Density and volume per atom for a set of crystals of three elements

The values in the table below are the density and volume per atom of 14 crystals of three elements, calculated with WC using SIESTA 5.4.2. I included the mean atomic mass, though it comes from the formula alone and not from the calculations.

```
crystal,density (g/cm³),volume per atom (Å³),mean atomic mass (u)
NbSi5C6 (P3m1),3.8,11.117,25
Ge2SiN4 (I-42d),5.0,10.888,33
AlGa3O6 (R3),5.8,9.553,33
SnNF (half-Heusler),6.8,12.288,51
ScZr3Si4 (Imm2),5.1,17.427,54
AlAg3O3 (R32),6.7,14.202,57
Mn3Zn4Ag (Cmmm),8.2,13.490,67
Hf2TiN3 (Immm),11.4,10.881,74
ZnCdSe2 (R3m),5.4,25.819,84
Zr3Ta5Si8 (Pm),9.2,15.890,88
Cu2PdSn (Heusler),10.0,14.610,88
Ta5NbC6 (Cmmm),13.4,11.018,89
In3Cu2Ag5 (Pm),9.2,18.241,101
BiSbSe3 (C2),7.1,26.726,114
```

The mean atomic mass follows the density fairly well, in the sense that crystals whose density is higher mostly have a higher mean atomic mass too. An example that does not follow the pattern is Hf2TiN3, whose density of 11.4 g/cm³ exceeds the 7.1 g/cm³ of BiSbSe3, while the mean atomic mass of Hf2TiN3 (74 u) is lower than that of BiSbSe3 (114 u). You might expect BiSbSe3 to be denser than Hf2TiN3, given its heavier atoms. It is less dense because those atoms take up more room, 26.726 Å³ per atom against 10.881 Å³. As density is the mean atomic mass divided by the volume per atom, the volume difference outweighs the mass difference. The 4 crystals that contain silicon have a mean density of 5.8 g/cm³, while the others average 8.4 g/cm³.